**Table of change in volume per atom and distance to the site's neighbours for point defects in crystals that contain oxygen**

All 6 point defects in crystals that contain oxygen in the table were calculated in SevenNet with SevenNet-0, and the change in volume per atom and distance to the site's neighbours given are the resulting values.

```
crystal  crystal structure                      defect  change in volume (%)  mean distance to neighbours (Å)
Sc2ZnO4                R3m  Ca-doped, cell of 28 atoms                 2.469                             2.37
Al2O3                 R-3c  Zn-doped, cell of 40 atoms                 1.542                             2.09
SnP2O7                 P-1   F-doped, cell of 40 atoms                 0.800                             1.58
TiO2                  Pbcn                    12.5% Ga                 0.571                             2.02
Bi13O20                I23  Sn-doped, cell of 33 atoms                −1.234                             2.00
ZnCdO2                P3m1   F-doped, cell of 32 atoms                 1.482                             2.26
```

Broadly speaking, crystals whose distance to the site's neighbours is larger mostly have a larger change in volume per atom too. Comparing TiO2 with 12.5% Ga and F-doped SnP2O7 shows an exception. The distance to the site's neighbours is larger for TiO2 with 12.5% Ga (2.02 Å) than for F-doped SnP2O7 (1.58 Å). The change in volume per atom, however, is smaller for TiO2 with 12.5% Ga (0.571 %) than for F-doped SnP2O7 (0.800 %).

TiO2 with 12.5% Ga and Sn-doped Bi13O20 have almost the same distance to the site's neighbours (2.02 Å and 2.00 Å), but their change in volume per atom differs clearly: 0.571 % against −1.234 %. In this set, F-doped SnP2O7 has the smallest distance to the site's neighbours, at 1.58 Å, and Ca-doped Sc2ZnO4 the largest distance to the site's neighbours, at 2.37 Å.